Distance to the site's neighbours and change in volume per atom across point defects in crystals that contain cadmium

This table covers 6 point defects in crystals that contain cadmium and gives distance to the site's neighbours and change in volume per atom for each. The values come from r2SCAN calculations run in the unnamed plane-wave code.

| crystal | crystal structure | defect | mean distance to neighbours (Å) | change in volume (%) |
|---|---|---|---|---|
| CaCdC2O6 | R-3 | Ag-doped, cell of 40 atoms | 2.34 | -0.68 |
| Mg2ZnCdO4 | P3m1 | N-doped, cell of 32 atoms | 2.01 | -0.30 |
| CdSbO3 | R3 | In-doped, cell of 40 atoms | 2.18 | 0.14 |
| Cd3As2 | P4_2/nmc | S-doped, cell of 40 atoms | 2.85 | 0.20 |
| ThCd2 | P6/mmm | 16.7% In | 2.93 | 1.58 |
| CdS | zinc blende | 3.7% I | 2.98 | 2.11 |

Change in volume per atom and distance to the site's neighbours go together, as a rule. A larger change in volume per atom mostly comes with a larger distance to the site's neighbours. N-doped Mg2ZnCdO4 and Ag-doped CaCdC2O6 go against this. N-doped Mg2ZnCdO4 has the larger change in volume per atom (-0.30 % against -0.68 %) but the smaller distance to the site's neighbours (2.01 Å against 2.34 Å). The crystals that contain oxygen, 3 of them, have a mean distance to the site's neighbours of 2.18 Å. For those that do not, it is 2.92 Å. The distance to the site's neighbours ranges from 2.01 Å for N-doped Mg2ZnCdO4 to 2.98 Å for CdS with 3.7% I.